# Calculated shear modulus, elastic constant C12 and elastic constant C44 for crystals of space group P3m1

The table below lists shear modulus, elastic constant C12 and elastic constant C44 for 10 crystals of space group P3m1, calculated with MACE-MPA-0 in MACE.

```json
[
  {"crystal": "SrCd2SbP", "shear modulus (GPa)": 21.1, "C12 (GPa)": 33, "C44 (GPa)": 21},
  {"crystal": "ZnHgSe2", "shear modulus (GPa)": 16.3, "C12 (GPa)": 37, "C44 (GPa)": 14},
  {"crystal": "CaAlCuSb2", "shear modulus (GPa)": 18.6, "C12 (GPa)": 39, "C44 (GPa)": 13},
  {"crystal": "SiGe2Sn3", "shear modulus (GPa)": 22.1, "C12 (GPa)": 44, "C44 (GPa)": 19},
  {"crystal": "GaCuS2", "shear modulus (GPa)": 25.0, "C12 (GPa)": 57, "C44 (GPa)": 19},
  {"crystal": "Mg3Zn2HgO6", "shear modulus (GPa)": 30.8, "C12 (GPa)": 88, "C44 (GPa)": 21},
  {"crystal": "Zn5CdO6", "shear modulus (GPa)": 33.5, "C12 (GPa)": 95, "C44 (GPa)": 27},
  {"crystal": "TaSi4C5", "shear modulus (GPa)": 113.2, "C12 (GPa)": 122, "C44 (GPa)": 86},
  {"crystal": "HfTa3C2O2", "shear modulus (GPa)": 70.0, "C12 (GPa)": 178, "C44 (GPa)": 47},
  {"crystal": "Al2BN3", "shear modulus (GPa)": 95.6, "C12 (GPa)": 199, "C44 (GPa)": 95}
]
```

The table shows a tendency for shear modulus to be higher where elastic constant C12 is higher. The tendency does not hold for ZnHgSe2 and SrCd2SbP. With elastic constant C12 values of 37 GPa and 33 GPa, the shear modulus of ZnHgSe2 is lower: 16.3 GPa against 21.1 GPa. Of all entries, Al2BN3 shows the highest elastic constant C12 and SrCd2SbP the lowest: 199 GPa against 33 GPa. Whether each of these crystals can actually be made is not settled by calculations of this kind. Some of them exist only on paper.